### Films with (110) faces: calculated ionisation energy and band gap

For each of 11 films with (110) faces, we calculated the ionisation energy and band gap with PBE, using GPAW.

\begin{tabular}{lrrrr}
\hline
crystal & crystal structure & film & ionisation energy (eV) & band gap (eV) \\
\hline
Mg2As2O7(110) & C2/m & 10.3 Å & 7.64 & 3.203 \\
ZrO2(110) & I4\_1/amd & 5.7 Å & 6.70 & 3.893 \\
NbNO(110) & I4\_1md & 8.4 Å & 6.28 & 1.736 \\
ZnSe(110) & zinc blende & 4.1 Å & 5.83 & 2.397 \\
CdSe(110) & zinc blende & 13.2 Å & 5.69 & 1.117 \\
HfPtSe2S2(110) & Imm2 & 10.6 Å & 5.60 & 0.253 \\
GeSn(110) & zinc blende & 4.4 Å, H-capped & 4.95 & 1.419 \\
Si(110) & diamond & 11.6 Å, H-capped & 4.70 & 0.995 \\
Pb3SeS2(110) & I4/mmm & 9.1 Å & 4.48 & 0.836 \\
GePbSe2(110) & P4/mmm & 14.9 Å & 4.33 & 0.426 \\
NaFeF3(110) & Cmcm & 6.0 Å & 3.86 & 0.354 \\
\hline
\end{tabular}

Where the band gap is larger, the ionisation energy is usually higher too. The rule does not hold for every pair. Although Pb3SeS2(110) has the larger band gap (0.836 eV, compared with 0.253 eV for HfPtSe2S2(110)), its ionisation energy of 4.48 eV is lower than the 5.60 eV of HfPtSe2S2(110).